Calculated electron affinity, layer spacing, minimum direct gap and effective electron mass for sheets that contain tellurium

For 6 sheets that contain tellurium, the electron affinity, layer spacing, minimum direct gap and effective electron mass were calculated with HSE06+D3, using VASP, and are collected in the following table.

| crystal | form | electron affinity (eV) | layer spacing (Å) | minimum direct gap (eV) | electron mass (mₑ) |
|---|---|---|---|---|---|
| As2Te2S | 2 layers | 3.86 | 9.67 | 1.31 | 0.091 |
| Bi2Te3 | 2 layers | 4.43 | 10.68 | 1.04 | 0.092 |
| SiBiTe3 | 3 layers | 3.86 | 7.31 | 1.58 | 0.120 |
| In2TeSe | 2 layers | 4.40 | 9.09 | 1.62 | 0.157 |
| InSiTe3 | 2 layers | 4.33 | 7.27 | 1.32 | 0.291 |
| YSiTe3 | 2 layers | 4.56 | 7.47 | 1.76 | 0.326 |

- The effective electron mass ranges from 0.091 mₑ for As2Te2S to 0.326 mₑ for YSiTe3.
- A tendency can be seen for the effective electron mass to be larger where the minimum direct gap is larger.
- Against this tendency, As2Te2S has a larger minimum direct gap than Bi2Te3 (1.31 eV against 1.04 eV) and still a smaller effective electron mass (0.091 mₑ against 0.092 mₑ).
- Similar values of minimum direct gap, 1.31 eV for As2Te2S and 1.32 eV for InSiTe3, go here with clearly different effective electron masses: 0.091 mₑ and 0.291 mₑ.